The values in the table are computed ones: the maximum zone-centre phonon frequency without LO shift and minimum optical phonon frequency of 7 crystals that contain beryllium, from PET-OMat-S+D3(BJ) runs in UPET. The mean atomic mass is included for reference and is simply worked out from the formula of each crystal.

| crystal | structure | max. phonon at Γ, no LO shift (cm⁻¹) | mean atomic mass (u) | min. optical phonon at Γ (cm⁻¹) |
|---|---|---|---|---|
| BaBeTe2 | P3m1 | 426.7 | 100.39 | 10.8 |
| BeMoO4 | F-43m | 999.0 | 28.16 | 14.6 |
| Mg3BeTe4 | P-43m | 421.4 | 74.04 | 52.3 |
| ZnBeTeSe | P3m1 | 520.4 | 70.24 | 55.2 |
| Be2PI | P3m1 | 687.5 | 43.97 | 57.2 |
| BeCdTeSe | Pmm2 | 473.9 | 82.00 | 61.7 |
| Zn2BeS3 | P3m1 | 596.1 | 39.33 | 62.2 |

In the maximum zone-centre phonon frequency without LO shift column the two ends are BeMoO4 and Mg3BeTe4: BeMoO4 has the highest maximum zone-centre phonon frequency without LO shift with 999.0 cm⁻¹, and Mg3BeTe4 the lowest maximum zone-centre phonon frequency without LO shift with 421.4 cm⁻¹. Most crystals with a higher maximum zone-centre phonon frequency without LO shift show a lower mean atomic mass, but this holds as a tendency rather than a rule. The tendency does not hold for BaBeTe2 and Mg3BeTe4. The maximum zone-centre phonon frequency without LO shift of BaBeTe2 is higher, 426.7 cm⁻¹ compared with 421.4 cm⁻¹, but its mean atomic mass, 100.39 u, is higher than that of Mg3BeTe4, 74.04 u. Of the crystals in the table, 4 contain tellurium. Their mean maximum zone-centre phonon frequency without LO shift is 460.6 cm⁻¹, while the others have a mean of 760.9 cm⁻¹.